# Effective electron mass and mean nearest-neighbour distance in crystals that contain lanthanum

Below you find the effective electron mass and mean nearest-neighbour distance of 7 crystals that contain lanthanum. None of these values were measured. They were calculated with vdW-DF-C09 in SIESTA 5.4.2.

```
crystal                    electron mass (mₑ)  mean nearest-neighbour distance (Å)
LaTa2AlO8 (Cm)                          0.858                                1.930
LaYScAlO6 (R3)                          1.742                                2.011
LaScO3 (P-6m2)                          0.512                                2.215
LaLuAl2O6 (R3)                          2.181                                1.981
La2ScAlO6 (R-3)                         2.027                                2.033
La2MoO6 (P-31m)                         0.771                                2.048
LaGaO3 (cubic perovskite)               0.570                                2.103
```

Which crystal has the largest mean nearest-neighbour distance? The answer is LaScO3, with 2.215 Å. The smallest mean nearest-neighbour distance is found for LaTa2AlO8, with 1.930 Å. The mean nearest-neighbour distance and the effective electron mass tend to move in opposite directions. Where the mean nearest-neighbour distance is larger, the effective electron mass is usually smaller. A few crystals may not follow this. The trend has exceptions, and La2ScAlO6 and LaTa2AlO8 are one example. La2ScAlO6 has a larger mean nearest-neighbour distance than LaTa2AlO8 (2.033 Å versus 1.930 Å). Still, the effective electron mass of La2ScAlO6 is larger (2.027 mₑ versus 0.858 mₑ).